Calculated outward shift of the neighbours and maximum shift of a host atom of point defects in crystals that contain antimony

My calculations with PBE in VASP gave the outward shift of the neighbours and maximum shift of a host atom of the 8 point defects in crystals that contain antimony shown in the table.

| crystal | crystal structure | defect | mean outward shift of neighbours (Å) | max. shift of a host atom (Å) |
|---|---|---|---|---|
| GaAlSb2 | Cm | Ga-on-Al antisite, −1.5% biaxial strain in the (11-20) plane, cell of 32 atoms | 0.00 | 0.0 |
| GaIn4Sb5 | I-4 | In vacancy, cell of 29 atoms | -0.37 | 0.5 |
| In2SbAs | P-4m2 | Sb vacancy, cell of 31 atoms | -0.43 | 0.6 |
| Li3Zn2SbO6 | C2/m | Li-on-Zn antisite, cell of 36 atoms | 0.03 | 0.2 |
| AlGa2Sb3 | P3m1 | Ga vacancy (site 1 of 2), cell of 23 atoms | -0.26 | 0.3 |
| GaIn2Sb3 | P3m1 | Sb vacancy (next to 4 In), cell of 23 atoms | -0.24 | 0.9 |
| SnBiSbTe4 | – | Te vacancy (next to 3 Bi and 3 Sn), sheet, cell of 27 atoms | -0.12 | 0.3 |
| Al3SbAs2 | P3m1 | As-on-Sb antisite (site 2 of 2), cell of 36 atoms | -0.15 | 0.1 |

The maximum shift of a host atom and the outward shift of the neighbours mostly move in opposite directions: when the maximum shift of a host atom is larger, the outward shift of the neighbours is usually smaller. For the Sb vacancy in GaIn2Sb3 and the In vacancy in GaIn4Sb5, the relation is reversed. The maximum shift of a host atom of the Sb vacancy in GaIn2Sb3 is larger (0.9 Å against 0.5 Å), but its outward shift of the neighbours is larger (-0.24 Å against -0.37 Å). The outward shift of the neighbours ranges from -0.43 Å for the Sb vacancy in In2SbAs to 0.03 Å for the Li-on-Zn antisite in Li3Zn2SbO6.